Listed here are 18 crystals of space group Cmmm with their formation energies, calculated with PBEsol in GPAW. Mean atomic masses are taken from the formulas, not from the calculations.

<table>
<tr><th>crystal</th><th>formation energy (eV/atom)</th><th>mean atomic mass (u)</th></tr>
<tr><td>Zr3PbO8</td><td>−2.815</td><td>50.7</td></tr>
<tr><td>TaNb3O8</td><td>−2.632</td><td>49.0</td></tr>
<tr><td>Sc5InN6</td><td>−1.677</td><td>35.3</td></tr>
<tr><td>MgZnH2F2</td><td>−1.469</td><td>21.6</td></tr>
<tr><td>YInN2</td><td>−0.850</td><td>57.9</td></tr>
<tr><td>Ti4C3</td><td>−0.850</td><td>32.5</td></tr>
<tr><td>TaNbW2Si8</td><td>−0.489</td><td>72.2</td></tr>
<tr><td>Ir3RuSi8</td><td>−0.474</td><td>75.2</td></tr>
<tr><td>TlAsI4</td><td>−0.463</td><td>131.2</td></tr>
<tr><td>TiNbAl6</td><td>−0.416</td><td>37.8</td></tr>
<tr><td>ZrMnGa2</td><td>−0.320</td><td>71.4</td></tr>
<tr><td>YNiPb3</td><td>−0.165</td><td>153.8</td></tr>
<tr><td>MnFe2Ni9</td><td>−0.087</td><td>57.9</td></tr>
<tr><td>Fe7Pt</td><td>0.052</td><td>73.2</td></tr>
<tr><td>Hf2Ag</td><td>0.076</td><td>155.0</td></tr>
<tr><td>Ni2PtRu3</td><td>0.150</td><td>102.6</td></tr>
<tr><td>PtIr</td><td>0.233</td><td>193.7</td></tr>
<tr><td>CoAg</td><td>0.500</td><td>83.4</td></tr>
</table>

The mean atomic mass and the formation energy tend to rise together. An exception is Ir3RuSi8. Its mean atomic mass is higher than that of MnFe2Ni9 (75.2 u against 57.9 u), but its formation energy is lower: −0.474 eV/atom against −0.087 eV/atom. The 3 crystals that contain platinum have a mean formation energy of 0.145 eV/atom. The others have a mean of −0.809 eV/atom. The highest formation energy in the table is that of CoAg, 0.500 eV/atom. The lowest is that of Zr3PbO8, −2.815 eV/atom.